The following table gives 10 crystals of two elements together with their maximum zone-centre phonon frequency without LO shift, minimum optical phonon frequency and Drude plasma energy, as obtained from r2SCAN calculations run in the unnamed code.

| crystal | structure | max. phonon at Γ, no LO shift (cm⁻¹) | min. optical phonon at Γ (cm⁻¹) | Drude plasma energy (eV) |
|---|---|---|---|---|
| V2C | CdI2 type | 683.96 | 217.09 | 2.733 |
| SrSi2 | I4_1/amd | 425.29 | 124.66 | 3.566 |
| NbSi2 | Fddd | 416.31 | 200.15 | 3.692 |
| Ni3Ge | Cu3Au type | 296.80 | 170.34 | 1.906 |
| Cu2Mo | P6/mmm | 253.56 | 76.33 | 5.503 |
| NiIr3 | P4/mmm | 252.26 | 105.98 | 7.753 |
| In2Co | P4/mmm | 229.85 | 80.73 | 5.202 |
| In2Ni | P4/mmm | 211.76 | 78.03 | 6.662 |
| ZrAg | P4/nmm | 211.58 | 124.65 | 4.494 |
| Ta2Nb | CdI2 type | 166.09 | 99.70 | 6.843 |

The minimum optical phonon frequency runs against the Drude plasma energy here. In most pairs of crystals, the one with the higher Drude plasma energy has the lower minimum optical phonon frequency. NiIr3 and Cu2Mo are an example that does not fit. Although the Drude plasma energy of NiIr3 is higher (7.753 eV, versus 5.503 eV for Cu2Mo), its minimum optical phonon frequency is higher (105.98 cm⁻¹, versus 76.33 cm⁻¹). The Drude plasma energy ranges from 1.906 eV for Ni3Ge up to 7.753 eV for NiIr3.